The table lists 10 crystals of space group P3m1 with their minimum direct gaps, calculated with PBE0 in PySCF. Before these calculations, the crystal structures had been relaxed with PBEsol. The mean atomic mass needs no calculation beyond the formula itself.

| crystal | minimum direct gap (eV) | mean atomic mass (u) |
|---|---|---|
| ScAlGaN3 | 4.0 | 30.61 |
| Al3As2P | 3.7 | 43.63 |
| Ca2PI | 3.9 | 59.51 |
| GaInP2 | 2.2 | 61.62 |
| Cu2ICl | 2.3 | 72.36 |
| AlGa2SbAs2 | 1.0 | 73.01 |
| In4AsP3 | 1.7 | 78.39 |
| Cd3SeS2 | 2.2 | 80.05 |
| BaTiSe3 | 2.0 | 84.42 |
| Cd2TeS | 1.4 | 96.12 |

ScAlGaN3 has the largest minimum direct gap in the table, 4.0 eV, and AlGa2SbAs2 the smallest, 1.0 eV. Comparing any two crystals, the one with the larger minimum direct gap usually has the lower mean atomic mass. BaTiSe3 and AlGa2SbAs2 go against this tendency: BaTiSe3 has the larger minimum direct gap (2.0 eV against 1.0 eV), yet its mean atomic mass, 84.42 u, is higher than that of AlGa2SbAs2, 73.01 u.